## Crystals that contain cadmium: maximum zone-centre phonon frequency without LO shift, minimum optical phonon frequency and Young's modulus

In this example we look at 15 crystals that contain cadmium. For each of them the table gives the maximum zone-centre phonon frequency without LO shift, minimum optical phonon frequency and Young's modulus, all calculated with PET-MAD-S 1.6 using UPET 0.3.1.

| crystal | structure | max. phonon at Γ, no LO shift (cm⁻¹) | min. optical phonon at Γ (cm⁻¹) | Young's modulus (GPa) |
|---|---|---|---|---|
| Cs2CdPbH6 | Fm-3m | 939.62 | 67.82 | 47.61 |
| CdSnN2 | R3m | 677.07 | 72.60 | 110.66 |
| Be4CdS5 | R3m | 658.21 | 51.11 | 120.02 |
| Cd2Si2Sb3P | C2 | 430.55 | 43.34 | 67.85 |
| Mg5Cd3S8 | P222 | 385.99 | 56.78 | 51.24 |
| Mg2Cd2HgSe5 | R3m | 313.34 | 21.51 | 41.75 |
| Al2CdSnSb4 | Cm | 312.96 | 31.68 | 55.74 |
| Al3Cd | P-6m2 | 308.61 | 53.86 | 56.80 |
| MgCdHgSe3 | P3m1 | 295.27 | 24.77 | 41.67 |
| Cd3AsP | Cmme | 260.05 | -58.87 | 53.74 |
| Cd6TeSe5 | Cm | 190.29 | 25.82 | 38.81 |
| Cd4Hg2Te3Se3 | P3m1 | 186.23 | 15.66 | 34.10 |
| ZnCd4Te5 | R3m | 186.03 | 18.18 | 36.21 |
| Zn3Cd5Te8 | Cm | 183.12 | 25.08 | 42.89 |
| Cd2SbI | P4/mmm | 132.76 | 14.70 | 37.22 |

There is a clear trend between the maximum zone-centre phonon frequency without LO shift and the Young's modulus. On the whole, the crystals with a higher maximum zone-centre phonon frequency without LO shift also show a higher Young's modulus. We should not expect the rule to hold for every pair. For Cs2CdPbH6 and Al3Cd, the maximum zone-centre phonon frequency without LO shift values are 939.62 cm⁻¹ and 308.61 cm⁻¹, so Cs2CdPbH6 has the higher one, but the Young's modulus values are 47.61 GPa and 56.80 GPa, and the Young's modulus of Cs2CdPbH6 is lower. If we separate the crystals that contain tellurium from the others, we find a mean Young's modulus of 38.00 GPa for these 4 and 62.21 GPa for the remaining ones. Of all the crystals listed, Be4CdS5 has the highest Young's modulus (120.02 GPa) and Cd4Hg2Te3Se3 the lowest (34.10 GPa). In this table a negative phonon frequency should be read as an imaginary one. When a structure has an imaginary frequency, it is not stable in this form.